# Calculated band gaps of crystals of space group Imm2

Calculated values of band gaps are reported here for 9 crystals of space group Imm2. They were obtained with VASP at the PBE0 level. Prior to these calculations, the geometries were optimised with PBEsol. The mean atomic mass is fixed by the chemical formula and is therefore not a result of the calculations.

```
crystal      mean atomic mass (u)  band gap (eV)
BaSrTi2O6                    41.7            4.2
Al3AsP2                      36.3            2.9
AlGa4In2P7                   53.7            2.8
Al3SbAs2                     58.8            2.5
Ga3Sb2P                      80.6            1.7
Sc2GeTe2Se2                  82.2            1.6
Si3Ge2Sn                     58.0            1.6
Ga2In3As5                    85.9            1.2
Al2In5As6N                   78.0            1.0
```

In most cases, a crystal whose band gap is larger has a mean atomic mass that is lower. Sc2GeTe2Se2 and Al2In5As6N depart from this trend: Sc2GeTe2Se2 has the larger band gap (1.6 eV against 1.0 eV), yet its mean atomic mass is higher (82.2 u against 78.0 u). BaSrTi2O6 shows the largest band gap of all entries, 4.2 eV. At the other end of the range lies Al2In5As6N, with 1.0 eV.